### Crystals of space group Pm-3m: Debye temperature and formation energy

Here you find calculated Debye temperature and formation energy for 10 crystals of space group Pm-3m. The method is PBE, and the program is the unnamed code.

```
crystal      elastic Debye temperature (K)  formation energy (eV/atom)
La4Bi3Sb                               189                       −1.12
Y4Bi3Sb                                222                       −0.98
Na3SI                                  227                       −1.16
Lu3ScS4                                305                       −1.84
BaEu3O4                                330                       −2.65
ZnCd3O4                                354                       −1.01
Ti8Mn4BeOs3                            388                       −0.41
ZrIn3N4                                408                       −0.04
Sc3HfN4                                738                       −1.91
Sc4CN3                                 822                       −1.46
```

The Debye temperature does not tell you much about the formation energy here. We see no clear trend. Group the crystals by whether they contain scandium. The 3 that do have a mean formation energy of −1.74 eV/atom. Those that do not have a mean of −1.05 eV/atom. The formation energy is highest for ZrIn3N4 (−0.04 eV/atom) and lowest for BaEu3O4 (−2.65 eV/atom).